## Crystals with the zinc-blende structure, calculated volume per atom, band gap, Fermi velocity and density

Calculated values (r2SCAN+D3(BJ), VASP) of the volume per atom, band gap, Fermi velocity and density are listed for 9 crystals with the zinc-blende structure.

| crystal | volume per atom (Å³) | band gap (eV) | mean Fermi velocity (×10⁵ m/s) | density (g/cm³) |
|---|---|---|---|---|
| AsS | 25.4 | 0.0 | 7.307 | 3.497 |
| LuS | 25.7 | 0.0 | 6.528 | 6.694 |
| CuS | 16.9 | 0.0 | 5.156 | 4.699 |
| YCl | 29.5 | 0.0 | 2.040 | 3.501 |
| AsTe | 35.0 | 0.0 | 7.198 | 4.800 |
| AlIn | 30.4 | 0.0 | 8.243 | 3.877 |
| GaSe | 28.0 | 0.0 | 4.148 | 4.416 |
| CuSe | 19.8 | 0.0 | 5.483 | 5.984 |
| GaTe | 34.4 | 0.0 | 4.317 | 4.756 |

AsTe has the largest volume per atom in the table, 35.0 Å³, and CuS the smallest, 16.9 Å³. In this table, Fermi velocity and volume per atom show no clear relation.